Below you will find 6 crystals of space group Pm. Their mean nearest-neighbour distance and minimum optical phonon frequency were calculated with PET-MAD-S 1.6, and UPET 0.3.1 was the program used. Keep in mind that the mean atomic mass needs no calculation of this kind, since the formula already fixes it.

```
crystal     mean atomic mass (u)  mean nearest-neighbour distance (Å)  min. optical phonon at Γ (cm⁻¹)
Zr3WSi4                     71.2                                 2.54                            112.7
Al2InSbAs4                  73.8                                 2.51                             53.4
CuAg5Bi2                   127.6                                 2.84                             41.5
ZnCd3SeS3                   72.2                                 2.45                             41.3
Ta3VSe10                    98.8                                 2.45                            -79.5
TaNbAs2O10                  41.7                                 1.82                           -146.6
```

Next, compare mean nearest-neighbour distance and minimum optical phonon frequency. In this table, a larger mean nearest-neighbour distance usually goes along with a higher minimum optical phonon frequency. Looking closely, CuAg5Bi2 and Zr3WSi4 do not fit the pattern. The mean nearest-neighbour distance is 2.84 Å for CuAg5Bi2 and 2.54 Å for Zr3WSi4, while the minimum optical phonon frequency is 41.5 cm⁻¹ for CuAg5Bi2 and 112.7 cm⁻¹ for Zr3WSi4, so the minimum optical phonon frequency of CuAg5Bi2 is lower. Looking down the column, Zr3WSi4 has the highest minimum optical phonon frequency in the table (112.7 cm⁻¹), while TaNbAs2O10 has the lowest (-146.6 cm⁻¹). As a beginner, you may be surprised to see negative phonon frequencies in this table. They are how imaginary frequencies are written, and they show that the structure is not stable in this form.